Computed volume per atom and formation energy across crystals that contain vanadium

Here we look at 13 crystals that contain vanadium. Their volume per atom and formation energy were calculated in VASP with rev-vdW-DF2, and the table below shows the results. Keep in mind that the mean atomic mass needs no calculation at all: the formula alone determines it. The calculations cannot tell us whether each of these crystals can be made, and a few of them exist only on paper.

```
crystal           mean atomic mass (u)  volume per atom (Å³)  formation energy (eV/atom)
VO4 (C2/c)                        23.0                 11.70                       −1.26
V2Ge2O5 (P-3m1)                   36.3                 11.97                       −1.73
VCl3 (R-3)                        39.3                 21.83                       −1.41
Ti2VWSi8 (C222)                   46.3                 13.58                       −0.46
VSb2S6 (R3)                       54.1                 22.84                       −0.42
ZrVSe2S2 (P-3m1)                  60.7                 21.17                       −1.18
VPb3PO8 (R3m)                     64.0                 14.12                       −2.04
V2Te2SeS (P3m1)                   78.0                 21.48                       −0.55
V4Te5Se3 (P3m1)                   89.9                 23.34                       −0.44
VReTe2S2 (P-6m2)                  92.7                 21.32                       −0.30
VPt3Se7S (P3m1)                  101.8                 20.47                       −0.46
VMoTe4 (Pmma)                    109.5                 24.82                       −0.26
VTe4 (C2/c)                      112.3                 28.34                       −0.12
```

As a rule, though not without exceptions, the crystals whose mean atomic mass is higher are also those whose formation energy is higher. Contrary to this tendency, VPb3PO8 has a higher mean atomic mass than VO4 (64.0 u against 23.0 u), while its formation energy is lower (−2.04 eV/atom against −1.26 eV/atom).